## Values of formation energy and maximum atomic spin moment in crystals that contain iron

The table covers 14 crystals that contain iron. Their formation energy and maximum atomic spin moment were obtained from calculations with PBE+U in VASP.

| crystal | formation energy (eV/atom) | max. spin moment of an atom (μB) |
|---|---|---|
| K4SrFe3F12 (R-3m) | −2.985 | 3.78 |
| Na3Cr2FeO6 (C2/m) | −2.113 | 4.27 |
| FeSnB2O6 (P-1) | −2.387 | 3.77 |
| Mn2FeMoO6 (P1) | −1.931 | 4.58 |
| Mn4Fe3SnO12 (Im-3) | −1.671 | 4.25 |
| Li3Fe3OF7 (Cc) | −2.660 | 3.75 |
| RbMgFeF6 (Imma) | −3.196 | 4.43 |
| Ca2FeF6 (Cmce) | −3.670 | 3.79 |
| FeCu5O4 (Aea2) | −0.710 | 4.12 |
| NaMnFeF6 (P321) | −2.884 | 4.67 |
| KNaFeF5 (C2/m) | −2.873 | 4.41 |
| Mn4Fe3AgO12 (Im-3) | −1.567 | 4.25 |
| Mg3FeCoO6 (R-3c) | −2.147 | 4.20 |
| Ti2FeAgF11 (C2/m) | −3.152 | 3.80 |

Sorting by formation energy leaves the maximum atomic spin moment without a recognizable pattern. Averaged over the 7 crystals that contain fluorine, the formation energy is −3.060 eV/atom, against −1.789 eV/atom for the rest.